**Elastic constant C44, bulk modulus and elastic constant C11 in crystals of space group P4/nmm, calculated values**

The table lists elastic constant C44, bulk modulus and elastic constant C11 for 14 crystals of space group P4/nmm. All values were calculated with PBE+D3(BJ) in VASP.

```
crystal  C44 (GPa)  bulk modulus (GPa)  C11 (GPa)
Bi2Te2O       5.79               55.44      98.25
LuBiS2O      12.04               73.01     155.35
YIO          13.59               36.36     131.80
YBiS2O       14.31               71.63     154.19
BiIO         14.63               35.68     102.65
PbO          16.97               30.22      65.00
Bi2S2O       17.81               69.68     139.87
BiBrO        21.22               39.91     117.49
BiClO        26.20               58.80     133.76
SnO          29.50               42.25      93.84
InBi         32.36               40.57      68.66
ZrSnTe       59.36               91.91     151.72
ZrGeTe       79.73               98.30     168.08
HfSiO       102.82              188.72     328.16
```

Elastic constant C11 ranges from 65.00 GPa for PbO to 328.16 GPa for HfSiO. The bulk modulus follows the elastic constant C11 in most cases. A higher elastic constant C11 tends to mean a higher bulk modulus. YIO goes against this: its elastic constant C11 is higher than that of Bi2Te2O (131.80 GPa against 98.25 GPa), yet its bulk modulus is lower (36.36 GPa against 55.44 GPa). For BiClO 133.76 GPa, BiBrO 117.49 GPa, BiIO 102.65 GPa, only one element differs, going down its group. Each step lowers the elastic constant C11.